**The effective electron mass and density of crystals that contain tin from calculation**

The following table reports calculated values of the effective electron mass and density for 11 crystals that contain tin, obtained at the LDA level in VASP 6.6.1.

| crystal | electron mass (mₑ) | density (g/cm³) |
|---|---|---|
| SiGeSnO6 (P2) | 0.50 | 3.438 |
| SnS2 (CdI2 type) | 0.35 | 4.658 |
| Sr2ZrSnS2O4 (I4/m) | 0.38 | 5.228 |
| GeSnC6 (P-42m) | 0.53 | 5.895 |
| SrCaSn2O6 (Pmma) | 0.38 | 6.082 |
| SiGeSn2O8 (C2/m) | 0.25 | 6.365 |
| BaCaSn2O6 (Fm-3m) | 0.21 | 6.401 |
| GeSnO4 (Pmn2_1) | 0.20 | 6.705 |
| Zn2GeSnO6 (R3) | 0.22 | 6.705 |
| HfTiSn2O6 (Fm-3m) | 0.24 | 7.455 |
| Ba4Sn5PbO15 (P4/mmm) | 0.21 | 7.777 |

Of the crystals in the table, GeSnC6 has the largest effective electron mass, at 0.53 mₑ, while GeSnO4 has the smallest, at 0.20 mₑ. In most of these crystals a higher density is matched by a smaller effective electron mass, although this holds as a tendency rather than a rule. One departure from the trend concerns HfTiSn2O6 and BaCaSn2O6. Although the density of HfTiSn2O6 is higher, at 7.455 g/cm³ compared with 6.401 g/cm³, its effective electron mass is larger, 0.24 mₑ against 0.21 mₑ.